### Table of electron affinity and minimum direct gap: sheets that contain gallium

We calculated electron affinity and minimum direct gap for 6 sheets that contain gallium with r2SCAN+rVV10, running the unnamed code. The values follow.

| crystal | form | electron affinity (eV) | minimum direct gap (eV) |
|---|---|---|---|
| AlGa2N3 | 3 layers | 3.21 | 2.547 |
| Li3ScGa2S6 | single layer | 4.42 | 2.939 |
| GaIn5Te6 | single layer | 3.77 | 1.865 |
| Li3Ga2InS6 | single layer | 4.36 | 2.889 |
| Li3AlGa2S6 | single layer | 4.09 | 3.238 |
| Ga3SeS2 | single layer | 3.54 | 2.842 |

Of all entries, Li3ScGa2S6 has the largest electron affinity (4.42 eV) and AlGa2N3 the smallest (3.21 eV). A larger minimum direct gap tends to go with a larger electron affinity, though not without exceptions. The tendency fails for AlGa2N3 and GaIn5Te6: minimum direct gap 2.547 eV against 1.865 eV, electron affinity 3.21 eV against 3.77 eV. The crystal with the larger minimum direct gap, AlGa2N3, has the smaller electron affinity. The 3 crystals that contain lithium have a mean electron affinity of 4.29 eV, the others one of 3.51 eV.